The table below lists the formation energy, elastic constant C11 and Young's modulus of 11 crystals that contain nitrogen, all calculated with MACE-MPA-0 in MACE 0.3.16.

```
crystal,structure,formation energy (eV/atom),C11 (GPa),Young's modulus (GPa)
TiCr3Mo4N8,P3m1,-0.5584,568.75,434
TaNb4CN4,P3m1,-0.8753,581.50,369
V3CrMoN5,P3m1,-0.7675,487.20,322
TiNb2N3,I4/mmm,-1.2375,418.08,296
Sc5PN4,R-3m,-1.7888,312.37,282
Ta2VN3,P3,-0.9668,412.78,254
HfTi2Ta2N5,R3m,-1.4569,388.59,252
Ni8CN,P4/mmm,0.1050,371.27,216
AlB3P2N2,R3m,-0.5090,277.84,192
Hf5SnN8,R-3m,-1.3231,295.88,191
La3ScN,Pm-3m,-0.5132,79.05,75
```

Looking at the elastic constant C11, the two ends are TaNb4CN4 (581.50 GPa) and La3ScN (79.05 GPa). In general, the elastic constant C11 and the Young's modulus go up together, although not in every case. This does not hold for HfTi2Ta2N5 and Sc5PN4, though: the elastic constant C11 of HfTi2Ta2N5 is higher (388.59 GPa compared with 312.37 GPa), yet its Young's modulus is lower than that of Sc5PN4 (252 GPa compared with 282 GPa).